This table gives calculated values of the Young's modulus and longitudinal speed of sound for 7 crystals that contain cobalt. All calculations were carried out with SevenNet-l3i5 in SevenNet.

```
crystal              Young's modulus (GPa)  longitudinal speed of sound (km/s)
Cr2FeCoMo2B4 (P2/m)                 312.16                               7.482
Co5B2 (C2/c)                        217.70                               6.560
Nb3Co3Si2Ge (P-6)                   193.81                               6.257
Mn3Fe9Co4 (Pmmm)                    167.37                               5.582
CoRh (Fd-3m)                        212.52                               5.078
Co12W (Im-3)                         87.80                               5.004
FeCo7 (P-6m2)                       177.99                               4.809
```

Crystals with a higher longitudinal speed of sound tend to have a higher Young's modulus as well, although the trend is not perfect. Compare Nb3Co3Si2Ge with CoRh: Nb3Co3Si2Ge has the higher longitudinal speed of sound (6.257 km/s against 5.078 km/s) but the lower Young's modulus (193.81 GPa against 212.52 GPa). CoRh and Co12W have nearly the same longitudinal speed of sound (5.078 km/s and 5.004 km/s), but clearly different values of Young's modulus: 212.52 GPa and 87.80 GPa. Of the crystals in the table, Cr2FeCoMo2B4 has the highest Young's modulus (312.16 GPa) and Co12W the lowest Young's modulus (87.80 GPa).